# Table of surface energy and mean nearest-neighbour distance for films with (100) faces

I computed the surface energy and mean nearest-neighbour distance of 8 films with (100) faces at the MACE-MPA-0 level with MACE, and the table below summarizes the values.

| crystal | crystal structure | film | surface energy (J/m²) | mean nearest-neighbour distance (Å) |
|---|---|---|---|---|
| CeNi2Ge2(100) | I4/mmm | 4.1 Å | 1.22 | 2.43 |
| CeCu2Si2(100) | I4/mmm | 8.1 Å | 1.45 | 2.51 |
| ZrCo2Si2(100) | I4/mmm | 5.6 Å | 2.37 | 2.34 |
| BaPbO3(100) | I4/mcm | 12.0 Å | 0.67 | 2.27 |
| LaTaSi2O8(100) | I-4m2 | 6.9 Å | 0.48 | 1.74 |
| SrClF(100) | P4/nmm | 6.2 Å | 0.46 | 2.61 |
| ZrGeTe(100) | P4/nmm | 9.6 Å | 1.06 | 2.83 |
| Ni2SiGe(100) | P2_1 | 4.5 Å | 0.79 | 2.38 |

For these crystals, knowing the surface energy says little about the mean nearest-neighbour distance. I obtain the highest surface energy for ZrCo2Si2(100), with 2.37 J/m², and the lowest for SrClF(100), with 0.46 J/m².